**Comparison of minimum direct gaps across crystals of space group Pmm2**

The table below lists the minimum direct gaps of 11 crystals of space group Pmm2, as calculated with HSE03 in VASP. The geometries were taken from an earlier relaxation carried out with PBE. It should be kept in mind that the mean atomic mass depends only on the formula and is not a computed result.

```json
[
  {"crystal": "AlInSbAs", "minimum direct gap (eV)": 0.573, "mean atomic mass (u)": 85},
  {"crystal": "BaTiTe2H2", "minimum direct gap (eV)": 0.534, "mean atomic mass (u)": 74},
  {"crystal": "Ga3InAs3P", "minimum direct gap (eV)": 0.846, "mean atomic mass (u)": 72},
  {"crystal": "HfTi2Pb3O9", "minimum direct gap (eV)": 3.397, "mean atomic mass (u)": 69},
  {"crystal": "ZrTiPb2O6", "minimum direct gap (eV)": 3.458, "mean atomic mass (u)": 65},
  {"crystal": "ZrTi2Pb3O9", "minimum direct gap (eV)": 3.474, "mean atomic mass (u)": 64},
  {"crystal": "HfWO5", "minimum direct gap (eV)": 0.712, "mean atomic mass (u)": 63},
  {"crystal": "AlInAsP", "minimum direct gap (eV)": 1.489, "mean atomic mass (u)": 62},
  {"crystal": "Ba2TiSnO6", "minimum direct gap (eV)": 3.337, "mean atomic mass (u)": 54},
  {"crystal": "BaSrZr2O6", "minimum direct gap (eV)": 4.819, "mean atomic mass (u)": 50},
  {"crystal": "LiTi2BiO6", "minimum direct gap (eV)": 4.353, "mean atomic mass (u)": 41}
]
```

Crystals with a larger minimum direct gap are generally found to have a lower mean atomic mass, although the trend is not followed in every case. The trend does not hold for HfTi2Pb3O9 and HfWO5: although HfTi2Pb3O9 has the larger minimum direct gap of the two (3.397 eV against 0.712 eV), its mean atomic mass of 69 u is higher than the 63 u of HfWO5. A further exception is given by ZrTiPb2O6 and AlInAsP: ZrTiPb2O6 has the larger minimum direct gap (3.458 eV against 1.489 eV), yet its mean atomic mass of 65 u is higher than the 62 u found for AlInAsP. The largest minimum direct gap in the table is found for BaSrZr2O6, at 4.819 eV, and the smallest minimum direct gap for BaTiTe2H2, at 0.534 eV. A mean minimum direct gap of 3.364 eV is obtained for the 7 crystals that contain oxygen, and one of 0.861 eV for the rest.